**Computed mean nearest-neighbour distance, band gap and formation energy in crystals of three elements**

All mean nearest-neighbour distance, band gap and formation energy values in the following table come from r2SCAN+rVV10 calculations in the unnamed code. The table covers 9 crystals of three elements.

```
crystal	structure	mean nearest-neighbour distance (Å)	band gap (eV)	formation energy (eV/atom)
ScZn3C2	P6/mmm	2.306	0.0	0.6215
MgSiN2	P-6m2	1.850	0.0	0.3861
AlIn6N7	C2/m	2.207	0.8	-0.1518
GaNi5P	P4/mmm	2.294	0.0	-0.4558
ThRu2Ge2	I4/mmm	2.604	0.0	-0.7544
MgMnTe2	P-4m2	2.740	2.5	-0.7927
W2MoS6	P3m1	2.406	0.9	-1.0180
MgSn5O6	Pmm2	2.128	0.2	-1.5968
AlWO4	C2/m	1.891	1.4	-2.7596
```

As a rule, where the formation energy is higher, the band gap is smaller. Compare AlIn6N7 with ThRu2Ge2: with formation energy values of −0.1518 eV/atom and −0.7544 eV/atom, the formation energy of AlIn6N7 is higher. Its band gap, however, is larger, at 0.8 eV against 0.0 eV.